We calculated the maximum atomic spin moment and density of states near the Fermi level of 11 point defects in crystals that contain cobalt with PBEsol, using GPAW, and collected the results in the table below.

| crystal | crystal structure | defect | max. spin moment of an atom (μB) | DOS within 0.4 eV of the Fermi level (states/eV per atom) |
|---|---|---|---|---|
| Fe2CoNiB4 | Pm | 25% Ga | 0.00 | 0.475 |
| NbCo4W | F-43m | V-doped, cell of 24 atoms | 0.31 | 1.599 |
| AlCo | CsCl type | Ru-doped, cell of 32 atoms | 1.40 | 0.575 |
| Co | fcc | Rh-doped, cell of 27 atoms | 1.68 | 1.194 |
| Co3Au | Cu3Au type | Au-on-Co antisite, cell of 32 atoms | 1.71 | 1.091 |
| Co2Ir | P-3m1 | 25% Ni, −0.8% biaxial strain in the (0001) plane | 1.74 | 1.107 |
| Fe2CoNi | P4/mmm | 12.5% Ga | 2.40 | 1.061 |
| MnGaCo2 | Heusler | Co-on-Ga antisite, cell of 32 atoms | 2.62 | 0.724 |
| MnFeCo3Ni3 | P4mm | 8.33% Ir | 2.63 | 1.177 |
| Fe2Co6NiSi3 | P-3m1 | 11.1% Ge | 2.72 | 0.842 |
| Fe2Co3Ni3 | P4mm | 12.5% Ru | 2.75 | 0.998 |

For the density of states near the Fermi level, the range runs from 0.475 states/eV per atom for Fe2CoNiB4 with 25% Ga up to 1.599 states/eV per atom for V-doped NbCo4W. Comparing the maximum atomic spin moment with the density of states near the Fermi level across the table shows no clear pattern. The maximum atomic spin moment barely differs between the Co-on-Ga antisite in MnGaCo2 (2.62 μB) and MnFeCo3Ni3 with 8.33% Ir (2.63 μB), yet the density of states near the Fermi level is 0.724 states/eV per atom for the first and 1.177 states/eV per atom for the second.